**Notes on point defects in crystals that contain nitrogen: distance to the site's neighbours and change in volume per atom**

We consider 11 point defects in crystals that contain nitrogen. Their distance to the site's neighbours and change in volume per atom were computed in UPET at the PET-OMat-S level and are listed below.

```
crystal     crystal structure                                             defect  mean distance to neighbours (Å)  change in volume (%)
Al3Ga5N8                 P3m1                         Si-doped, cell of 48 atoms                           1.7894                 -0.99
Al3Ga3P2N4                 Cm                                              25% C                           1.9701                 -4.96
GaAl3N4                 P-43m                          O-doped, cell of 32 atoms                           1.9942                 -0.32
CdGeN2                    R3m                         In-doped, cell of 28 atoms                           2.1518                  0.53
AlN                    Cmc2_1  12.5% Cd, +3% biaxial strain in the (10-10) plane                           2.1654                  2.99
Ti2InN               P6_3/mmc                         Zr-doped, cell of 32 atoms                           2.2249                  1.46
AlGa5N6                  P3m1                                           5.56% Si                           2.2803                  4.37
Zr4NbN5                  C2/m                                              10% O                           2.3863                  0.29
Sc5InN6                 P-3m1                         Cd-doped, cell of 36 atoms                           2.4174                  1.08
Ti5NbC3N3                  Cm                                           11.1% Se                           2.4349                  4.47
Si3Ge3N8                   Pm                                           6.25% Se                           2.4377                  3.94
```

A trend is visible. Crystals with a larger change in volume per atom mostly show a larger distance to the site's neighbours. AlN with 12.5% Cd is an exception. Its change in volume per atom is larger than that of Zr4NbN5 with 10% O (2.99 % against 0.29 %). Yet its distance to the site's neighbours, 2.1654 Å, is smaller than that of Zr4NbN5 with 10% O, 2.3863 Å.